The mean nearest-neighbour distance, density and minimum direct gap of crystals that contain manganese

Using VASP at the PBE+U level, the mean nearest-neighbour distance, density and minimum direct gap were worked out for 11 crystals that contain manganese, as the table shows. The mean atomic mass in the table was not a result of the calculations. It followed directly from the chemical formula.

\begin{tabular}{lrrrr}
\hline
crystal & mean atomic mass (u) & mean nearest-neighbour distance (Å) & density (g/cm³) & minimum direct gap (eV) \\
\hline
MnF2 (rutile) & 30.98 & 2.1345 & 3.77 & 3.686 \\
TiMnO3 (R-3) & 30.16 & 1.9840 & 4.37 & 2.823 \\
MnSnO3 (R-3) & 44.33 & 2.0890 & 5.88 & 1.265 \\
V2MnCoAs2 (R3m) & 60.93 & 2.3676 & 7.15 & 0.771 \\
V2MnCoBi2 (R3m) & 105.62 & 2.5376 & 9.86 & 0.772 \\
ZrMnO3 (R3c) & 38.83 & 2.0737 & 5.15 & 3.680 \\
NaMn2InSe4 (I-42m) & 70.45 & 2.6400 & 4.02 & 1.751 \\
MnGeO3 (R-3) & 35.11 & 1.9562 & 5.32 & 2.036 \\
V2MnCoSb2 (R3m) & 76.55 & 2.4783 & 7.71 & 0.667 \\
NaMn2InS4 (I-42m) & 46.99 & 2.5128 & 3.10 & 2.288 \\
V2MnCoP2 (R3m) & 46.28 & 2.3018 & 5.95 & 0.648 \\
\hline
\end{tabular}

Crystals with a larger mean nearest-neighbour distance mostly had a higher mean atomic mass as well. A counterexample came from MnF2 and ZrMnO3: with 2.1345 Å the mean nearest-neighbour distance of MnF2 was larger than the 2.0737 Å of ZrMnO3, but its mean atomic mass of 30.98 u was lower than 38.83 u.

V2MnCoBi2 and NaMn2InS4 matched closely in mean nearest-neighbour distance, with 2.5376 Å and 2.5128 Å, while their mean atomic masses of 105.62 u and 46.99 u were clearly apart. The mean nearest-neighbour distance ranged from 1.9562 Å for MnGeO3 to 2.6400 Å for NaMn2InSe4. Along the series V2MnCoP2 2.3018 Å, V2MnCoAs2 2.3676 Å, V2MnCoSb2 2.4783 Å, V2MnCoBi2 2.5376 Å, in which one element moved down a group of the periodic table, the mean nearest-neighbour distance rose at every step.